For 13 crystals of space group Pm, we calculate the densities of states near the Fermi level with RPBE, running the calculations in GPAW, and collect the results in the table below. A prior relaxation with PBEsol fixes the crystal structures used here. The mean atomic mass is simple arithmetic on the formula, not an output of the calculations.

| crystal | mean atomic mass (u) | DOS within 0.2 eV of the Fermi level (states/eV per atom) |
|---|---|---|
| VPdSiGe | 65 | 0.56 |
| Co2Ni2SiGe3 | 60 | 0.34 |
| CoPdSiGe | 67 | 0.32 |
| Ni2Ir2SiGe3 | 93 | 0.32 |
| NiPdSiGe | 66 | 0.29 |
| PdPtSiGe | 101 | 0.28 |
| Ni2Pt2SiGe3 | 94 | 0.28 |
| Ni4Si3Ge | 49 | 0.27 |
| Si3GeC4 | 26 | 0.27 |
| NiPtSiGe | 89 | 0.27 |
| TaSi3C4 | 39 | 0.21 |
| GeSnPb3C3 | 106 | 0.17 |
| Si6GeC | 32 | 0.08 |

Knowing the density of states near the Fermi level of a crystal here tells us little about its mean atomic mass. Among the crystals, 4 contain carbon. Their mean density of states near the Fermi level is 0.18 states/eV per atom, against 0.33 states/eV per atom for all the others.